The table collects r2SCAN results from VASP for the work function and net spin moment per atom of 9 single layers. A relaxation with PBEsol provides the crystal structures used here.

```
crystal    work function (eV)  net moment per atom (μB)
MnFeP2Se6                5.06                     0.886
CrRuCl6                  6.11                     0.500
TaCrSe4                  5.22                     0.475
CrSbS4                   6.53                     0.469
TaCrTe4                  4.61                     0.466
CrBiS4                   6.55                     0.405
VFeI6                    5.67                     0.375
VFeBr6                   6.08                     0.375
CrAsS4                   5.86                     0.357
```

No consistent trend links the work function to the net spin moment per atom among the crystals listed. MnFeP2Se6 has the largest net spin moment per atom in the table (0.886 μB), and CrAsS4 has the smallest net spin moment per atom (0.357 μB).